A look at crystals that contain carbon through their Debye temperature, formation energy, mean nearest-neighbour distance and bulk modulus

What follows is a table of 6 crystals that contain carbon. For each, the Debye temperature, formation energy, mean nearest-neighbour distance and bulk modulus come from calculations with PET-OMAD-S, carried out in UPET. Whether every crystal listed here can actually be made is a question these calculations do not answer, and some of them have so far existed only in theory.

\begin{tabular}{lrrrr}
\hline
crystal & elastic Debye temperature (K) & formation energy (eV/atom) & mean nearest-neighbour distance (Å) & bulk modulus (GPa) \\
\hline
Ta3Mo3C5N (P2) & 597 & -0.422 & 2.190 & 305.6 \\
SiPb2C (P-4m2) & 218 & 1.101 & 2.427 & 62.1 \\
Nb3BC (Pmc2\_1) & 622 & -0.519 & 2.160 & 242.8 \\
NbAl2C3 (Immm) & 738 & 0.120 & 2.150 & 218.9 \\
Ti3MoSi2C6 (C2) & 555 & 0.029 & 1.942 & 187.1 \\
HfTa2Nb2C5 (Imm2) & 535 & -0.753 & 2.224 & 278.6 \\
\hline
\end{tabular}

Of all the crystals in the table, Ta3Mo3C5N has the highest bulk modulus, at 305.6 GPa, and SiPb2C has the lowest, at 62.1 GPa. As a rule of thumb, the formation energy runs against the bulk modulus here. A crystal whose bulk modulus is higher mostly has a formation energy that is lower. One exception is Ta3Mo3C5N. Its bulk modulus of 305.6 GPa is higher than the 242.8 GPa of Nb3BC, but its formation energy, at -0.422 eV/atom, is higher than that of Nb3BC, at -0.519 eV/atom.